# Density and volume per atom: values for crystals of three elements

Calculations with PBE in Quantum ESPRESSO 7.5 supplied the density and volume per atom shown below for 10 crystals of three elements. The column of mean atomic mass is fixed by the formula of each crystal and is not a computed result.

```
crystal           density (g/cm³)  mean atomic mass (u)  volume per atom (Å³)
Ba3PN (Pm-3m)                4.78                  91.4                31.773
Hf5Ti3C4 (P3m1)              9.98                  90.3                15.026
Al2NiPt (Pmn2_1)             9.10                  76.9                14.044
GaSbP2 (P3m1)                3.89                  63.4                27.074
K4I2O (I4/mmm)               2.82                  60.9                35.848
NbCrSi (P-62m)               6.81                  57.7                14.056
Ti4SeC (I-4m2)               4.65                  47.1                16.794
CoCuSi2 (Pmn2_1)             5.93                  44.7                12.514
KTiS2 (R-3m)                 2.98                  37.8                21.067
TiCoO3 (R-3)                 4.99                  31.0                10.309
```

- The volume per atom is largest for K4I2O and smallest for TiCoO3, the two values being 35.848 Å³ and 10.309 Å³.
- On the whole, the volume per atom is smaller where the density is higher.
- The tendency does not hold for Hf5Ti3C4 and TiCoO3. With a density of 9.98 g/cm³, Hf5Ti3C4 exceeds TiCoO3 (4.99 g/cm³), while its volume per atom of 15.026 Å³ is larger than the 10.309 Å³ of TiCoO3.
- Density equals mean atomic mass divided by volume per atom. For Hf5Ti3C4 the mean atomic mass is 90.3 u, against 31.0 u for TiCoO3, and this is enough to make Hf5Ti3C4 the denser crystal even though its volume per atom is larger.